**Formation energy, lattice parameter a and density of crystals with the rutile structure**

The values in the table are computed ones: the formation energy, lattice parameter a and density of 12 crystals with the rutile structure, from PET-OMat-S runs in UPET.

| crystal | formation energy (eV/atom) | a (Å) | density (g/cm³) |
|---|---|---|---|
| Ti2N | −1.3665 | 4.951 | 4.9 |
| Zr2N | −1.3053 | 5.417 | 6.7 |
| Hf2N | −1.2974 | 5.346 | 13.2 |
| CdCl2 | −1.2462 | 6.345 | 3.8 |
| CaH2 | −0.4677 | 5.099 | 1.5 |
| LaH2 | −0.4136 | 4.915 | 4.7 |
| CoGe2 | −0.0818 | 5.712 | 6.6 |
| CaC2 | −0.0258 | 4.406 | 2.0 |
| CaGe2 | 0.0599 | 5.683 | 3.1 |
| CaSi2 | 0.3501 | 5.606 | 1.7 |
| FePb2 | 0.3714 | 6.604 | 10.7 |
| Ru2N | 0.4185 | 4.924 | 10.2 |

For this set of crystals there is no obvious connection between the lattice parameter a and the formation energy. The mean formation energy is −0.8877 eV/atom among the 4 crystals that contain nitrogen and −0.1817 eV/atom among the rest.